Data on mean nearest-neighbour distance and band gap for single layers that contain tellurium

Using Quantum ESPRESSO with LDA, we calculated the mean nearest-neighbour distance and band gap of 12 single layers that contain tellurium, and the results are collected in the table.

| crystal | mean nearest-neighbour distance (Å) | band gap (eV) |
|---|---|---|
| Al2TeSe | 2.5278 | 1.4 |
| WTeS | 2.5033 | 1.3 |
| Ga2TeSe | 2.4701 | 1.2 |
| PbTe | 2.9775 | 1.1 |
| In2TeSe | 2.7018 | 1.1 |
| Bi2Te3 | 3.0580 | 0.9 |
| Sb2Te3 | 2.9925 | 0.7 |
| GeTe | 2.6940 | 0.7 |
| SnTe | 2.8812 | 0.5 |
| Ge2TeSe | 2.6122 | 0.3 |
| TiTe2 | 2.7235 | 0.0 |
| MnPTe3 | 2.5006 | 0.0 |

Bi2Te3 has the largest mean nearest-neighbour distance in the table, at 3.0580 Å, and Ga2TeSe the smallest, at 2.4701 Å. Between band gap and mean nearest-neighbour distance, the table shows no evident link.